**Table of volume per atom and density for crystals of space group P6/mmm**

This entry collects the volume per atom and density of 13 crystals of space group P6/mmm. The values are results of LDA calculations performed with VASP. The mean atomic mass is not a result of the calculations. It follows directly from the chemical formula.

```
crystal  mean atomic mass (u)  volume per atom (Å³)  density (g/cm³)
Ir                      192.2                 14.36            22.23
In2Bi                   146.2                 27.03             8.98
SrAg5                   104.5                 20.02             8.67
YRh5                    100.6                 16.04            10.41
Ag2Br                    98.5                 19.74             8.29
CoSn                     88.8                 15.94             9.25
Ge                       72.6                 18.00             6.70
Cu                       63.5                 11.13             9.48
NbB2                     38.2                  8.94             7.09
TiSi2                    34.7                 13.45             4.28
ZrH2                     31.1                  8.27             6.24
B2AsN                    27.6                 11.37             4.04
Na                       23.0                 33.53             1.14
```

Of the crystals in the table, Ir has the highest density, at 22.23 g/cm³, and Na the lowest, at 1.14 g/cm³. The density generally increases with the mean atomic mass. Where the mean atomic mass is higher, the density is for the most part higher too. An exception is found in SrAg5 and Cu. The mean atomic mass of SrAg5 is higher (104.5 u against 63.5 u), but its density, at 8.67 g/cm³, is lower than that of Cu, at 9.48 g/cm³. Although its atoms are heavier, SrAg5 is the less dense of the two, because they take up more room: 20.02 Å³ per atom against 11.13 Å³ for Cu. The same irregularity appears in the comparison of In2Bi with YRh5. Here the mean atomic mass of In2Bi (146.2 u) is higher than that of YRh5 (100.6 u), and yet the density of In2Bi is lower, 8.98 g/cm³ against 10.41 g/cm³. Despite having heavier atoms, In2Bi has the lower density. Its volume per atom is 27.03 Å³, against 16.04 Å³ for YRh5, and this accounts for the difference.